### Computed ionisation energy, minimum direct gap and electron affinity for sheets that contain tin

Here we summarize PBE calculations in VASP of the ionisation energy, minimum direct gap and electron affinity for 8 sheets that contain tin.

```
crystal	ionisation energy (eV)	minimum direct gap (eV)	electron affinity (eV)
BaSn2PbF8	6.017	4.39	1.6
SnTe	4.149	0.75	3.4
Sn2TeSe	4.176	0.77	3.4
Sn4Te3Se	4.202	0.76	3.4
Cd2SnBr6	6.462	2.82	3.9
Hg2SnBr6	6.463	1.80	4.9
GeSn2S6	6.670	1.51	5.4
GeSn2Se6	5.901	0.83	5.4
```

As a rule, the ionisation energy is higher where the minimum direct gap is larger, with some exceptions. The trend does not hold for BaSn2PbF8 and GeSn2S6. With 4.39 eV against 1.51 eV, BaSn2PbF8 has the larger minimum direct gap, and still its ionisation energy, at 6.017 eV, is lower than that of GeSn2S6, at 6.670 eV. Crystals that contain tellurium, 3 in this table, average 0.76 eV in minimum direct gap, while the others average 2.27 eV. In this table, BaSn2PbF8 has the largest minimum direct gap, at 4.39 eV, and SnTe the smallest, at 0.75 eV.